**Table of density and mean nearest-neighbour distance for crystals of space group P4_2/mnm**

Using SevenNet 0.13.0 at the SevenNet-0 level, we calculated the density and mean nearest-neighbour distance of 16 crystals of space group P4_2/mnm. The results are tabulated below. The mean atomic mass column is taken from the formula rather than from the calculations.

| crystal | mean atomic mass (u) | density (g/cm³) | mean nearest-neighbour distance (Å) |
|---|---|---|---|
| Nb2ZnSe6 | 81 | 5.490 | 2.56 |
| LuNi4As2 | 80 | 9.567 | 2.44 |
| PbO2 | 80 | 8.964 | 2.20 |
| ZrNi4As2 | 68 | 8.379 | 2.42 |
| Y3Al2 | 64 | 4.091 | 3.02 |
| Ta2NiO6 | 57 | 8.178 | 2.00 |
| SnO2 | 50 | 6.622 | 2.09 |
| ZnSb2O6 | 45 | 6.329 | 2.02 |
| MoO2 | 43 | 5.809 | 2.03 |
| GeO2 | 35 | 5.941 | 1.90 |
| ZnF2 | 34 | 4.678 | 2.07 |
| FeF2 | 31 | 4.062 | 2.06 |
| Na3CuO3 | 26 | 3.122 | 2.03 |
| BeS | 21 | 2.303 | 2.08 |
| SiO2 | 20 | 4.139 | 1.78 |
| BeO | 13 | 2.859 | 1.63 |

The mean nearest-neighbour distance ranges from 1.63 Å for BeO to 3.02 Å for Y3Al2. On the whole, the mean nearest-neighbour distance tends to rise with the mean atomic mass. Ta2NiO6 and BeS go against this tendency. Ta2NiO6 has the higher mean atomic mass (57 u against 21 u), yet its mean nearest-neighbour distance is smaller (2.00 Å against 2.08 Å). Along SiO2 1.78 Å, GeO2 1.90 Å, SnO2 2.09 Å, PbO2 2.20 Å, one element moves down its group and the mean nearest-neighbour distance grows at each step.